The following table covers 12 crystals of space group P3m1. The mean nearest-neighbour distance and formation energy given there were calculated in UPET 0.3.1 with PET-MAD-S 1.6. The column for mean atomic mass requires no calculation, since it follows from the formula.

| crystal | mean nearest-neighbour distance (Å) | mean atomic mass (u) | formation energy (eV/atom) |
|---|---|---|---|
| CdGeN2 | 1.92 | 53 | 0.20 |
| Zr2TaSiC4 | 2.04 | 55 | -0.22 |
| AlGa3As2N2 | 2.07 | 52 | -0.31 |
| Si5C | 2.12 | 25 | 0.26 |
| GaBAsP | 2.15 | 47 | -0.06 |
| Li2TaNbN2Cl2 | 2.26 | 48 | -1.03 |
| Nb3Al2WC2 | 2.32 | 68 | -0.47 |
| Si6GePb | 2.40 | 56 | 0.20 |
| Cd2Hg4Te3S3 | 2.66 | 126 | -0.36 |
| SiSn2Pb | 2.69 | 118 | 0.22 |
| MgZnHgTe3 | 2.73 | 112 | -0.61 |
| AuPdSnBi | 2.78 | 158 | -0.22 |

The mean nearest-neighbour distance is largest for AuPdSnBi and smallest for CdGeN2, at 2.78 Å and 1.92 Å. The mean atomic mass and the mean nearest-neighbour distance tend to rise together: crystals with a higher mean atomic mass mostly show a larger mean nearest-neighbour distance. For CdGeN2 and Si5C the tendency is reversed. The mean atomic mass is 53 u for CdGeN2 and 25 u for Si5C, while the mean nearest-neighbour distance is 1.92 Å and 2.12 Å, so that the mean nearest-neighbour distance of CdGeN2 is smaller despite its higher mean atomic mass. Another exception is Zr2TaSiC4, whose mean atomic mass of 55 u is higher than that of GaBAsP (47 u), while its mean nearest-neighbour distance (2.04 Å) is nonetheless smaller than the value for GaBAsP (2.15 Å).